## The band gap and surface energy of films that contain magnesium from calculation

Table 1 lists the band gap and surface energy of 12 films that contain magnesium. I calculated all values with PBEsol in GPAW 26.7.0.

| crystal | crystal structure | film | band gap (eV) | surface energy (J/m²) |
|---|---|---|---|---|
| Mg2OsH6(111) | Fm-3m | 15.3 Å | 3.2 | 0.55 |
| MgCdF4(100) | Cmmm | 13.9 Å | 3.1 | 0.60 |
| Mg5ZnO6(100) | C2/m | 6.3 Å | 3.0 | 0.98 |
| MgZnO2(100) | Pmn2_1 | 4.9 Å | 2.2 | 1.27 |
| Sr5Mg(10-10) | R32 | 4.0 Å | 0.0 | 0.43 |
| MgIn(110) | P4/mmm | 4.6 Å | 0.0 | 0.69 |
| MgCuAs(001) | P4/nmm | 18.7 Å | 0.0 | 0.66 |
| Mg2PtSi(10-10) | P6_3/mmc | 7.4 Å | 0.0 | 1.55 |
| Mg6SiSn2(001) | Immm | 7.0 Å | 0.0 | 0.76 |
| MgAl(10-10) | R-3m | 4.4 Å | 0.0 | 0.88 |
| Ca2MgZnPd(100) | Imm2 | 4.4 Å | 0.0 | 0.79 |
| Mg2Bi(010) | Amm2 | 3.5 Å | 0.0 | 0.47 |

Across this set, the surface energy does not follow the band gap in any clear way. Of the crystals in the table, Mg2PtSi(10-10) has the highest surface energy, 1.55 J/m², and Sr5Mg(10-10) has the lowest, 0.43 J/m².